**Crystals of space group Cmm2 that contain selenium and their calculated lattice parameter b and lattice parameter a**

For 10 crystals of space group Cmm2 that contain selenium, the lattice parameter b and lattice parameter a listed here were obtained from calculations with PET-MAD-S 1.6, carried out in UPET.

```
crystal       b (Å)  a (Å)
Cu3AsSe2S2     7.68  7.599
VCu3Se2S2      7.93  7.636
NbCu3Se2S2     8.02  7.772
TaCu3Se2S2     8.03  7.768
MgZn2CdSe2S2   8.08  8.001
Mg3ZnSe2S2     8.14  8.089
Zn3Cd3Se2C2    8.14  7.394
ZnCd3Te2Se2    8.85  8.761
W2Se3O3        9.31  7.166
In8Te6SeS     11.99  7.138
```

The values of lattice parameter a lie between 7.138 Å, found for In8Te6SeS, and 8.761 Å, found for ZnCd3Te2Se2. For the crystals listed, knowledge of the lattice parameter b gives little indication of the lattice parameter a. Averaged over the 4 crystals that contain zinc, the lattice parameter a amounts to 8.061 Å. For the others, the average is 7.513 Å.